This page collects calculated shear modulus and elastic constant C44 for 17 crystals that contain silicon. The calculations used SevenNet-0 as implemented in SevenNet. The column for mean atomic mass is taken from the formula of each crystal rather than calculated.

| crystal | mean atomic mass (u) | shear modulus (GPa) | C44 (GPa) |
|---|---|---|---|
| Co2PdSi6 (P-3m1) | 43.6 | 20.16 | 22 |
| VSiGe (I4mm) | 50.6 | 62.54 | 68 |
| Co2Ni2RuSi10 (R-3m) | 41.1 | 18.20 | 22 |
| ZnSiO3 (R32) | 28.3 | 67.40 | 68 |
| ZrCoNiSi2 (I-4m2) | 53.0 | 48.74 | 52 |
| SiGe3 (P-4m2) | 61.5 | 23.69 | 24 |
| TiSiO4 (P-42_1m) | 23.3 | 133.02 | 132 |
| HfSi2SnO8 (I-4) | 40.1 | 85.91 | 68 |
| NbSiC2 (P-4m2) | 36.3 | 49.91 | 55 |
| Si2Sb2O7 (Fd-3m) | 37.4 | 73.58 | 70 |
| Zr2TiSiO8 (I-4) | 32.2 | 47.81 | 39 |
| Zr3Ni2RuSi3 (P3m1) | 64.0 | 24.15 | 40 |
| MgSiAs2 (I-42d) | 50.6 | 19.71 | 23 |
| Zn2SiSnO6 (R3) | 37.4 | 91.35 | 87 |
| Ba3Cd3SiGe2 (R32) | 102.5 | 14.89 | 12 |
| HfCoPtSi2 (I-4m2) | 97.7 | 37.17 | 38 |
| YTaSi2O8 (I-4m2) | 37.8 | 83.35 | 75 |

TiSiO4 has the highest shear modulus, at 133.02 GPa. Ba3Cd3SiGe2 has the lowest, at 14.89 GPa. Sorting by elastic constant C44 roughly sorts by shear modulus too: a higher elastic constant C44 mostly goes with a higher shear modulus.

Si2Sb2O7 goes against this tendency. Its elastic constant C44 is higher than that of HfSi2SnO8 (70 GPa against 68 GPa), yet its shear modulus is lower (73.58 GPa against 85.91 GPa). Averaged over the 7 crystals that contain oxygen, the shear modulus is 83.20 GPa. For the rest it is 31.92 GPa.